**Values of formation energy, density and mean nearest-neighbour distance across crystals of three elements**

Using VASP 6.6.1 at the r2SCAN level, we calculated the formation energy, density and mean nearest-neighbour distance of 8 crystals of three elements. The table summarizes the results. Mean atomic masses follow from the composition and are not outputs of the calculations.

| crystal | formation energy (eV/atom) | mean atomic mass (u) | density (g/cm³) | mean nearest-neighbour distance (Å) |
|---|---|---|---|---|
| Cd3SnTe4 (Imma) | -0.3736 | 120.79 | 6.92 | 3.0357 |
| TaW12Mo (P-1) | -0.0364 | 177.36 | 18.33 | 2.7397 |
| Cu3AuSn4 (P-3m1) | -0.0353 | 107.81 | 9.11 | 2.6203 |
| InAgSe2 (Amm2) | -0.4488 | 95.16 | 5.58 | 2.5864 |
| IrTeSe (Cm) | -0.3579 | 132.93 | 10.09 | 2.5511 |
| K2MgF4 (I4/mmm) | -3.4253 | 25.50 | 2.90 | 2.1663 |
| MgZn3O4 (R3m) | -1.9661 | 35.56 | 4.98 | 1.9705 |
| ScAlO3 (Cm) | -3.4783 | 23.99 | 3.69 | 1.8870 |

Cd3SnTe4 has the largest mean nearest-neighbour distance in the table at 3.0357 Å, while ScAlO3 has the smallest at 1.8870 Å. In most cases, the mean nearest-neighbour distance is larger where the mean atomic mass is higher. IrTeSe departs from this trend: its mean atomic mass of 132.93 u exceeds the 107.81 u of Cu3AuSn4, yet its mean nearest-neighbour distance of 2.5511 Å is smaller than the 2.6203 Å of Cu3AuSn4.